This table covers 12 crystals of two elements. Its columns give the volume per atom and density, computed with PBE+D3(BJ) using VASP. The mean atomic mass needs no calculation of this kind. You can read it off the formula.

```
crystal,volume per atom (Å³),mean atomic mass (u),density (g/cm³)
BiF3 (Fm-3m),11.8,66,9.32
InSb3 (Fm-3m),25.9,120,7.70
SnTe2 (P6_3mc),30.4,125,6.80
CoO (WC type),9.2,37,6.76
CuO (C2/c),10.9,40,6.04
ZnO (wurtzite),12.1,41,5.58
RbAs2 (R-3m),30.7,78,4.25
TiAl (CsCl type),15.5,37,4.02
KI (CsCl type),38.0,83,3.62
SiC (wurtzite),10.3,20,3.24
Si16N (P1),18.8,27,2.40
LiCl (rock salt),15.9,21,2.21
```

Now compare the density with the mean atomic mass. Crystals whose density is higher mostly have a higher mean atomic mass too. This is a tendency, not a strict rule. Compare CoO with KI. The density is 6.76 g/cm³ for CoO and 3.62 g/cm³ for KI. The mean atomic mass is 37 u for CoO and 83 u for KI. So here the trend breaks, since the mean atomic mass of CoO is lower. Density is mean atomic mass over volume per atom. KI has the heavier atoms. But its volume per atom is 38.0 Å³, against 9.2 Å³ for CoO. That difference is big enough to make KI less dense than CoO. BiF3 has the highest density here, 9.32 g/cm³. LiCl has the lowest, 2.21 g/cm³. Take SnTe2 and CoO. The density barely differs, 6.80 g/cm³ versus 6.76 g/cm³. The mean atomic mass does differ, 125 u versus 37 u.